Using LDA calculations run in VASP, the effective electron mass, mean nearest-neighbour distance and band gap were determined for 9 crystals of space group Cm. The results are shown below.

```
crystal        electron mass (mₑ)  mean nearest-neighbour distance (Å)  band gap (eV)
Y2Sc4InN7                    0.32                               2.2336          0.401
ZnCd3Se4                     0.05                               2.5128          0.507
MgGe2SnN4                    0.55                               1.8951          0.812
GaInS3                       0.17                               2.3777          0.920
Cs2Cd2Sb2SeS5                0.29                               2.6738          1.076
ScAl4InN6                    0.31                               1.9117          2.746
Mg2TiSn3O10                  0.47                               1.9655          2.756
Sc2GeSnO7                    0.51                               1.8662          3.568
Sc3InO6                      0.74                               2.0261          3.615
```

The mean nearest-neighbour distance ranges from 1.8662 Å for Sc2GeSnO7 to 2.6738 Å for Cs2Cd2Sb2SeS5. On the whole, the effective electron mass runs against the mean nearest-neighbour distance, with crystals of larger mean nearest-neighbour distance mostly showing a smaller effective electron mass. Comparing Sc3InO6 with ScAl4InN6 shows a departure from the tendency: Sc3InO6 has the larger mean nearest-neighbour distance (2.0261 Å versus 1.9117 Å) but the larger effective electron mass (0.74 mₑ versus 0.31 mₑ).